Listed in the table are the density and volume per atom of 9 crystals of space group P4/mmm, computed with PBEsol using the VASP 6.6.1 code. Unlike the other columns, the mean atomic mass needs no calculation of this kind, since it is fixed by the formula.

| crystal | mean atomic mass (u) | density (g/cm³) | volume per atom (Å³) |
|---|---|---|---|
| EuTi2PbO6 | 55.09 | 7.712 | 11.862 |
| NiPtMo6 | 103.68 | 11.800 | 14.590 |
| Ti2Ta5Ru7 | 122.00 | 13.415 | 15.101 |
| CuAu3 | 163.61 | 17.410 | 15.605 |
| Li4In2SbAs | 56.76 | 5.075 | 18.573 |
| Sc2SbP | 60.66 | 4.700 | 21.431 |
| Sc2SbAs | 71.65 | 5.342 | 22.273 |
| Cs2LiBiCl6 | 69.44 | 3.733 | 30.891 |
| Ba2TeS | 108.58 | 4.852 | 37.158 |

A higher density and a smaller volume per atom tend to go together in these crystals, even if not every crystal fits the pattern. CuAu3 and EuTi2PbO6 are an example that does not fit. Although the density of CuAu3 is higher (17.410 g/cm³, versus 7.712 g/cm³ for EuTi2PbO6), its volume per atom is larger (15.605 Å³, versus 11.862 Å³).

The higher density of CuAu3 compared with EuTi2PbO6 comes from its heavier atoms, with a mean atomic mass of 163.61 u against 55.09 u. This is enough to overcome the larger volume per atom of CuAu3, because density is simply mass per atom divided by volume per atom. Of all the crystals in the table, Ba2TeS has the largest volume per atom, at 37.158 Å³, and EuTi2PbO6 the smallest volume per atom, at 11.862 Å³.